Listed are 6 crystals of space group P2 together with their volume per atom, lattice parameter c and formation energy. The values were calculated in SIESTA 5.4.2 with WC.

```
crystal    volume per atom (Å³)   c (Å)  formation energy (eV/atom)
ZrHfTi2S8                  20.0  6.1459                     −1.4634
ZrTiMoSi6                  14.5  4.7703                     −0.5975
HfTiMoSi6                  14.4  4.7555                     −0.5912
TiNbMoSi6                  13.9  4.7146                     −0.6071
TiTaMoSi6                  13.9  4.7077                     −0.5920
TiVMoSi6                   13.3  4.6353                     −0.5895
```

Taken as a whole, the data suggest that a larger lattice parameter c is usually accompanied by a larger volume per atom. Of all entries, the lattice parameter c is largest for ZrHfTi2S8 and smallest for TiVMoSi6, the values being 6.1459 Å and 4.6353 Å respectively.